Each row of the table is one of 10 tungsten-doped crystals that contain carbon, and the columns give its distance to the site's neighbours, substitution energy and density of states near the Fermi level. The numbers were calculated in VASP 6.6.1 with PBE.

| crystal | crystal structure | defect | mean distance to neighbours (Å) | substitution energy (eV) | DOS within 0.4 eV of the Fermi level (states/eV per atom) |
|---|---|---|---|---|---|
| Ti3Al2Mo3C4 | P3m1 | W-doped, cell of 48 atoms | 2.111 | 0.221 | 0.424 |
| NbMoCN | R3m | W-doped, cell of 28 atoms | 2.096 | 0.281 | 0.378 |
| TaVC2 | R-3m | W-doped, cell of 28 atoms | 2.191 | 1.488 | 0.452 |
| V2CN | P4/mmm | W-doped, cell of 32 atoms | 2.111 | 1.560 | 0.696 |
| HfTaNbC3 | I4mm | W-doped, cell of 30 atoms | 2.239 | 1.584 | 0.329 |
| Ti5C2N3 | C2/m | W-doped, cell of 30 atoms | 2.159 | 2.028 | 0.339 |
| HfTiCN | P4/mmm | W-doped, cell of 32 atoms | 2.238 | 2.381 | 0.312 |
| Ti5CN4 | I4/m | W-doped, cell of 30 atoms | 2.151 | 2.850 | 0.411 |
| Hf2Ta2CN3 | P-6m2 | W-doped, cell of 32 atoms | 2.274 | 3.388 | 0.325 |
| Zr2HfCN2 | I4mm | W-doped, cell of 30 atoms | 2.297 | 3.462 | 0.253 |

Across the table, a larger distance to the site's neighbours tends to go with a higher substitution energy. W-doped HfTaNbC3 and W-doped Ti5CN4 go against this tendency. W-doped HfTaNbC3 has the larger distance to the site's neighbours of the two (2.239 Å against 2.151 Å), yet its substitution energy (1.584 eV) is lower than that of W-doped Ti5CN4 (2.850 eV). Of the crystals in the table, 4 contain hafnium. Their distance to the site's neighbours averages 2.262 Å, while the other crystals average 2.136 Å.

Each defect is neutral. Its energy is for atoms taken from or returned to the pure elements.